The volume per atom and formation energy of 9 crystals that contain ruthenium follow, all computed in Quantum ESPRESSO 7.5 with PBEsol.

```
crystal,volume per atom (Å³),formation energy (eV/atom)
Sr4TiRuO8 (Cmmm),13.42,-2.6958
Ba2TiRuO6 (Fm-3m),12.54,-2.5592
CaRu2PbO6 (I-42m),11.66,-1.4450
Al6NiPt2Ru3 (Cmmm),13.26,-0.8265
Al3NiCuRu (P3m1),12.61,-0.5081
CoNiRu2Si8 (R3m),13.70,-0.4302
Al6CoNiRu (P3m1),15.32,-0.3136
PdRuSn8 (I-4c2),22.92,-0.2120
Ru4SbP (P4mm),15.00,0.0082
```

Crystals with a higher formation energy tend to have a larger volume per atom as well. Compare CaRu2PbO6 with Sr4TiRuO8: the formation energy of CaRu2PbO6 is higher at −1.4450 eV/atom (against −2.6958 eV/atom), but its volume per atom of 11.66 Å³ is smaller than the 13.42 Å³ of Sr4TiRuO8. Averaged over the 3 crystals that contain oxygen, the volume per atom is 12.54 Å³. The others average 15.47 Å³. Of all entries, PdRuSn8 has the largest volume per atom, 22.92 Å³, and CaRu2PbO6 the smallest, 11.66 Å³.

Not every crystal here is known to be makeable. Calculations of this kind cannot settle that, and some of the structures exist only on paper.